**Calculated Fermi velocity and density of states near the Fermi level for crystals of two elements**

Calculated Fermi velocity and density of states near the Fermi level of 10 crystals of two elements. Method PW91+SOC, program GPAW 26.7.0. The structures used had been relaxed with PBEsol. The mean atomic mass is not calculated but taken from the formula.

```
crystal  structure  mean atomic mass (u)  mean Fermi velocity (×10⁵ m/s)  DOS within 0.2 eV of the Fermi level (states/eV per atom)
PtRu2    CdI2 type                   132                             5.1                                                        1.0
Si2Sn       I4/mmm                    58                            12.3                                                        0.5
NbC       P6_3/mmc                    52                             5.9                                                        0.5
MoP        WC type                    63                             6.2                                                        0.4
WP         WC type                   107                             6.7                                                        0.4
Ag2Pt    CdI2 type                   137                             8.1                                                        0.4
Cu2Pt    CdI2 type                   107                             7.7                                                        0.4
Al3Cu       I4/mmm                    36                            12.8                                                        0.3
Al3Ag       I4/mmm                    47                            13.4                                                        0.3
AgAu          Pmmn                   152                            10.8                                                        0.3
```

Mostly, a crystal with a higher Fermi velocity has a lower density of states near the Fermi level. Against the trend, Si2Sn has a higher Fermi velocity than MoP, 12.3 ×10⁵ m/s against 6.2 ×10⁵ m/s, while its density of states near the Fermi level of 0.5 states/eV per atom is higher than the 0.4 states/eV per atom of MoP. For the 3 crystals that contain platinum, the mean Fermi velocity is 7.0 ×10⁵ m/s, compared with 9.7 ×10⁵ m/s for the rest. Fermi velocity is highest for Al3Ag (13.4 ×10⁵ m/s) and lowest for PtRu2 (5.1 ×10⁵ m/s).